Computed values for crystals that contain hafnium: entropy at 298 K and elastic constant C11

Calculations with PET-OMAD-S, performed in UPET 0.3.1, provide the entropy at 298 K and elastic constant C11 of 11 crystals that contain hafnium, which are shown in the table.

| crystal | structure | entropy at 298 K (J/(K·mol of atoms)) | C11 (GPa) |
|---|---|---|---|
| HfNiSn | half-Heusler | 34 | 234.74 |
| HfPdSi | half-Heusler | 31 | 220.11 |
| HfAu2 | I4/mmm | 45 | 177.72 |
| HfGeTe | P4/nmm | 38 | 154.11 |
| HfSnS4 | I-4 | 36 | 19.70 |
| Zr3HfN4 | Pm-3m | 20 | 547.80 |
| HfTiC2 | P4/mmm | 17 | 456.08 |
| HfGeSe | P4/nmm | 34 | 184.00 |
| HfTaCN | P4/mmm | 22 | 488.62 |
| Hf4CN3 | Pm-3m | 21 | 571.93 |
| HfTaN2 | P-3m1 | 23 | 450.91 |

Crystals with a higher elastic constant C11 tend to have a lower entropy at 298 K, although the relation is not strict. A case that does not fit is that of HfAu2 and HfSnS4. The elastic constant C11 is 177.72 GPa for HfAu2 and 19.70 GPa for HfSnS4, and the entropy at 298 K is 45 J/(K·mol of atoms) and 36 J/(K·mol of atoms), so the crystal with the higher elastic constant C11 here has the higher entropy at 298 K.